What follows is a table of elastic constant C12 and volume per atom for 8 crystals of four elements, computed with SevenNet-l3i5 in SevenNet.

| crystal | C12 (GPa) | volume per atom (Å³) |
|---|---|---|
| CuAgIrRu (P4mm) | 122.0 | 14.799 |
| Mn2Ni4HgSi (R-3m) | 86.1 | 12.722 |
| LaCeTa2S2 (P4mm) | 105.4 | 23.964 |
| ScZrTaO6 (P4_2nm) | 171.6 | 12.537 |
| VSiSnC (P3m1) | 121.1 | 16.778 |
| Li2NbVS6 (R-3) | 28.8 | 17.839 |
| CdHg2Te2Se (I-4m2) | 21.2 | 34.702 |
| MgCdSn2O6 (R3) | 121.2 | 12.598 |

ScZrTaO6 has the highest elastic constant C12 here (171.6 GPa), and CdHg2Te2Se the lowest (21.2 GPa). By and large, the elastic constant C12 is lower for crystals whose volume per atom is larger. Not every crystal follows the trend. For VSiSnC the volume per atom is 16.778 Å³, larger than the 12.722 Å³ of Mn2Ni4HgSi, and still its elastic constant C12 (121.1 GPa) is higher than that of Mn2Ni4HgSi (86.1 GPa). Similar volume per atom doesn't guarantee similar elastic constant C12. For Mn2Ni4HgSi and ScZrTaO6, the volume per atom is 12.722 Å³ and 12.537 Å³, while the elastic constant C12 is 86.1 GPa and 171.6 GPa.